For 7 crystals of two elements, formation energy and density were calculated with PBEsol+D3 using SIESTA. The results are given below.

\begin{tabular}{lrrr}
\hline
crystal & structure & formation energy (eV/atom) & density (g/cm³) \\
\hline
HgTe & wurtzite & -0.0782 & 8.049 \\
SnO2 & P6\_422 & -1.0920 & 3.719 \\
Si3N4 & I-43d & -1.3635 & 3.462 \\
ZnO & zinc blende & -1.5529 & 5.776 \\
SiO2 & P6\_222 & -2.8139 & 2.421 \\
CaF2 & rutile & -4.1877 & 2.804 \\
CaF2 & Pnnm & -4.1877 & 2.808 \\
\hline
\end{tabular}

Where the density is higher, the formation energy is usually higher too. The tendency does not hold for CaF2 (Pnnm) compared with SiO2. With density values of 2.808 g/cm³ and 2.421 g/cm³, their formation energies are -4.1877 eV/atom and -2.8139 eV/atom, so the formation energy of CaF2 (Pnnm) is lower.